This section turns to 15 crystals of space group P3m1, whose net spin moments per atom were computed with PBEsol as implemented in GPAW and are listed in the table that follows. The calculations start from crystal structures that had already been relaxed with PBE. Whereas the other quantities were calculated, the mean atomic mass is obtained directly from the formula of each crystal.

| crystal | net moment per atom (μB) | mean atomic mass (u) |
|---|---|---|
| TaCoW | 0.263 | 141.24 |
| Hf3Fe8W | 0.922 | 97.17 |
| Zn5FeTe6 | 0.314 | 95.70 |
| MnZn5Te6 | 0.416 | 95.62 |
| NiCu2Ir | 0.172 | 94.50 |
| NbCrW3N5 | 0.059 | 76.65 |
| CoNiRu | 0.681 | 72.90 |
| Co2CuAg | 0.835 | 72.32 |
| MnCd4S5 | 0.500 | 66.49 |
| TiWCN | 0.113 | 64.43 |
| AlCo2Cu | 0.728 | 52.10 |
| NbCrMo4N6 | 0.000 | 51.06 |
| AlCoCu | 0.357 | 49.82 |
| MnZn4S5 | 0.500 | 47.68 |
| Ti2Mo2CN3 | 0.102 | 42.71 |

Within this set, Hf3Fe8W has the largest net spin moment per atom, at 0.922 μB, whereas NbCrMo4N6 has the smallest net spin moment per atom, at 0.000 μB. For the crystals considered here, knowing the mean atomic mass says little about the net spin moment per atom, as no consistent relation between them can be seen. The 4 crystals that contain nitrogen have a mean net spin moment per atom of 0.069 μB, while the remaining ones have a mean of 0.517 μB.